**Crystals that contain carbon, calculated volumes per atom**

The table lists 8 crystals that contain carbon with their volumes per atom, calculated with PBE in VASP 6.6.1. The column of mean atomic mass was obtained from the formula alone.

```
crystal           volume per atom (Å³)  mean atomic mass (u)
BC (zinc blende)                   6.8                  11.4
Si2C3 (P1)                        13.6                  18.4
Ti3C (Immm)                       14.6                  38.9
GaC (rock salt)                   10.6                  40.9
Ti5C (P6mm)                       17.9                  41.9
YbC2 (I4/mmm)                     14.2                  65.7
Cs4C (Pm-3m)                      63.1                 108.7
W5C (P-3m1)                       14.7                 155.2
```

As a rule, the volume per atom rises with the mean atomic mass in this table. An exception is GaC: its mean atomic mass is higher than that of Si2C3 (40.9 u against 18.4 u), yet its volume per atom is smaller (10.6 Å³ against 13.6 Å³).